**Computed density and elastic constant C44 for crystals that contain sulfur**

For 12 crystals that contain sulfur, the table gives the density and elastic constant C44. These are calculated values, obtained with MACE-MPA-0 in MACE.

| crystal | structure | density (g/cm³) | C44 (GPa) |
|---|---|---|---|
| Nb3CS2 | P-3m1 | 6.8 | 54.80 |
| Li2NbOsS6 | R-3 | 4.5 | 25.92 |
| AlGaAg2S4 | I-4 | 4.2 | 27.28 |
| SrHfS3 | cubic perovskite | 4.9 | 29.26 |
| HgS | zinc blende | 7.1 | 24.25 |
| BeCdSeS | P3m1 | 4.5 | 24.54 |
| MgZn5TeS5 | P3m1 | 4.0 | 12.80 |
| MgSnS2 | P4/mmm | 3.9 | 17.06 |
| Zn5CdSe3S3 | P3m1 | 4.7 | 21.65 |
| LaCuPS | P4/nmm | 5.7 | 55.22 |
| Sn3SeS2 | P-3m1 | 5.3 | 33.18 |
| SrMgSO | R3m | 3.8 | 13.57 |

Of all the crystals listed, LaCuPS has the highest elastic constant C44 (55.22 GPa) and MgZn5TeS5 the lowest (12.80 GPa). There is a tendency for the density and the elastic constant C44 to rise together, so a higher density usually comes with a higher elastic constant C44.

One exception is HgS, with a density of 7.1 g/cm³ and an elastic constant C44 of 24.25 GPa, compared with SrHfS3, with a density of 4.9 g/cm³ and an elastic constant C44 of 29.26 GPa. Its density is higher, but its elastic constant C44 is lower. The mean elastic constant C44 is 14.48 GPa for the 3 crystals that contain magnesium and 32.90 GPa for all others. These calculations do not settle whether each crystal can be made. A few of them have so far been described only on paper.